## Crystals that contain oxygen and their calculated volume per atom and density of states near the Fermi level

This table reports calculated volume per atom and density of states near the Fermi level for 9 crystals that contain oxygen. The calculations used PBEsol in the unnamed code.

```
crystal             volume per atom (Å³)  DOS within 0.2 eV of the Fermi level (states/eV per atom)
AgBiO3 (R-3)                       14.43                                                       0.80
BaHfTi2O6 (P4/mmm)                 11.63                                                       0.45
CuSiO3 (Imm2)                       8.63                                                       0.43
LaFePO (P4/nmm)                    15.78                                                       0.42
BaTa3O6 (R3m)                      12.19                                                       0.31
LiMnSO (P3m1)                      11.03                                                       0.29
RuPbBi2O6 (Pmm2)                   16.18                                                       0.23
BaSn3O6 (R3m)                      14.19                                                       0.21
V2O5 (Cmmm)                        11.27                                                       0.17
```

Within the present data, the volume per atom gives no clear indication of the density of states near the Fermi level.